We take 11 crystals that contain carbon and compare their volume per atom, formation energy and density, calculated with PET-MAD-S 1.6 using UPET. No calculation is needed for the mean atomic mass, since the formula fixes it.

```
crystal           mean atomic mass (u)  volume per atom (Å³)  formation energy (eV/atom)  density (g/cm³)
SiC7 (P3m1)                       14.0                  6.78                       0.336             3.44
Si4Ge3SnC8 (R3m)                  34.1                 11.66                       0.117             4.85
Si2GeC (Pmc2_1)                   35.2                 14.84                       0.179             3.94
Si4PbC5 (R3m)                     38.0                 11.85                       0.201             5.32
TiNbAlC (R3m)                     44.9                 14.23                      -0.708             5.24
SrTa2NbC6 (Cm)                    61.4                 12.45                      -0.036             8.19
Si2SnPbC2 (P3m1)                  67.7                 16.81                       0.065             6.69
GePb3C6 (Cm)                      76.6                 17.01                       0.977             7.48
RuWC2 (P3m1)                      77.2                 12.27                       0.468            10.45
Cs2PdC2 (P-3m1)                   79.3                 29.36                      -0.096             4.48
HfTaC2 (C2/m)                     95.9                 11.72                      -0.949            13.58
```

Looking at density, the range runs from 3.44 g/cm³ for SiC7 up to 13.58 g/cm³ for HfTaC2. As the mean atomic mass goes up, the density mostly goes up with it.

Compare Cs2PdC2 and SrTa2NbC6. The mean atomic mass of Cs2PdC2 is higher (79.3 u against 61.4 u), but its density is lower (4.48 g/cm³ against 8.19 g/cm³). Compared with SrTa2NbC6, Cs2PdC2 has heavier atoms but a lower density. Each atom in Cs2PdC2 takes up 29.36 Å³, against 12.45 Å³ in SrTa2NbC6. With density equal to mean atomic mass over volume per atom, the larger volume explains the result. The 5 crystals that contain silicon have a mean density of 4.85 g/cm³. For the others it is 8.24 g/cm³.